Calculated band gaps of crystals that contain aluminium

The table lists the band gaps of 8 crystals that contain aluminium, calculated with LDA in CP2K. The geometries come from a prior relaxation with PBEsol. The mean atomic mass is taken from the formulas. It is not an output of the calculations.

| crystal | band gap (eV) | mean atomic mass (u) |
|---|---|---|
| AlIn2Sb2As (P3m1) | 0.00 | 95.84 |
| Al2In2SbAs5 (R3m) | 0.00 | 78.00 |
| Al2PbS4 (Cccm) | 2.41 | 55.63 |
| ScAl2InO6 (R3) | 3.37 | 30.97 |
| ScAl4InN6 (Cm) | 2.53 | 29.31 |
| ScZn2Al3O8 (Cm) | 2.49 | 27.48 |
| AlFeO3 (R32) | 0.85 | 26.16 |
| Al3GaO6 (R3) | 4.68 | 24.67 |

For the 4 crystals that contain oxygen, the mean band gap comes to 2.85 eV. The other crystals average 1.23 eV. Crystals with a higher mean atomic mass tend to have a smaller band gap. ScAl2InO6 runs against this trend: its mean atomic mass is higher than that of AlFeO3 (30.97 u against 26.16 u), yet its band gap is larger (3.37 eV against 0.85 eV).